### Densities of states near the Fermi level of crystals of two elements

The rows hold 12 crystals of two elements. Their densities of states near the Fermi level are calculated values, obtained with HSE06 in the unnamed code. r2SCAN was used for the relaxation that preceded these calculations. Unlike the other values, mean atomic mass is taken directly from the formula.

```
crystal  structure  DOS within 0.2 eV of the Fermi level (states/eV per atom)  mean atomic mass (u)
TaIr        P4/mmm                                                       0.61                186.58
Hf2Ta3        C2/m                                                       0.89                179.97
Ta3Nb        Fm-3m                                                       1.15                158.94
IrSe2       rutile                                                       0.90                116.72
TaGe2       P6_222                                                       0.31                108.74
HfN      NiAs type                                                       0.22                 96.25
IrO2        rutile                                                       0.39                 74.74
Zr3O        P6_322                                                       0.49                 72.42
TiSe2       rutile                                                       0.05                 68.60
NiSi          Pnma                                                       0.19                 43.39
Ti2Si        P-62m                                                       0.39                 41.27
RuB2          Pmmn                                                       0.12                 40.90
```

The highest density of states near the Fermi level belongs to Ta3Nb (1.15 states/eV per atom), and the lowest density of states near the Fermi level to TiSe2 (0.05 states/eV per atom). Density of states near the Fermi level and mean atomic mass go together, as a rule. A higher density of states near the Fermi level mostly comes with a higher mean atomic mass. Compare Zr3O with TaGe2. The density of states near the Fermi level is 0.49 states/eV per atom for Zr3O and 0.31 states/eV per atom for TaGe2. The mean atomic mass is 72.42 u and 108.74 u. So Zr3O has the higher density of states near the Fermi level and yet the lower mean atomic mass. The mean density of states near the Fermi level is 0.74 states/eV per atom for the 4 crystals that contain tantalum, and 0.34 states/eV per atom for the rest.